## Formation energy, maximum zone-centre phonon frequency without LO shift and density for crystals that contain oxygen

We start from a table of 16 crystals that contain oxygen. For each one it gives the formation energy, maximum zone-centre phonon frequency without LO shift and density, as calculated with SevenNet-0 in SevenNet 0.13.0.

| crystal | formation energy (eV/atom) | max. phonon at Γ, no LO shift (cm⁻¹) | density (g/cm³) |
|---|---|---|---|
| BaHf2PbO6 (Amm2) | -3.014 | 760 | 9.003 |
| ZrHf2NbO8 (R3m) | -3.157 | 556 | 8.471 |
| ZrSnPb2O6 (Fm-3m) | -1.936 | 781 | 8.300 |
| MgHf2ZnO6 (R3) | -2.926 | 634 | 7.646 |
| CsLaSi2O6 (P4/mmm) | -2.327 | 636 | 6.450 |
| La2YAl3O9 (Cmmm) | -3.301 | 760 | 6.059 |
| Zr2AgSbO6 (P4/mmm) | -2.039 | 734 | 6.016 |
| Sr2NbSnO6 (P4/mmm) | -2.501 | 617 | 5.746 |
| BaSrZrTiO6 (Pmmm) | -3.186 | 759 | 5.500 |
| ScAl2RuO6 (R3) | -2.524 | 611 | 4.957 |
| MgZn4O5 (R3m) | -1.703 | 586 | 4.903 |
| YSc2InO6 (Cm) | -3.005 | 645 | 4.801 |
| Cd2SeSO8 (Pm) | -1.136 | 1082 | 4.670 |
| MgZnSi2O6 (R3) | -2.449 | 771 | 4.369 |
| KNaNb2O6 (R3m) | -2.454 | 879 | 4.270 |
| ScTiAl2O6 (R3) | -3.064 | 652 | 4.040 |

Looking down the maximum zone-centre phonon frequency without LO shift column, the largest value belongs to Cd2SeSO8 (1082 cm⁻¹) and the smallest to ZrHf2NbO8 (556 cm⁻¹). The density does not follow the maximum zone-centre phonon frequency without LO shift in any clear way for these crystals. The maximum zone-centre phonon frequency without LO shift is 781 cm⁻¹ for ZrSnPb2O6 and 771 cm⁻¹ for MgZnSi2O6, nearly the same. The density, however, is 8.300 g/cm³ for the first and 4.369 g/cm³ for the second. Keep in mind that these calculations cannot show whether every crystal listed can actually be made, and some are known only on paper.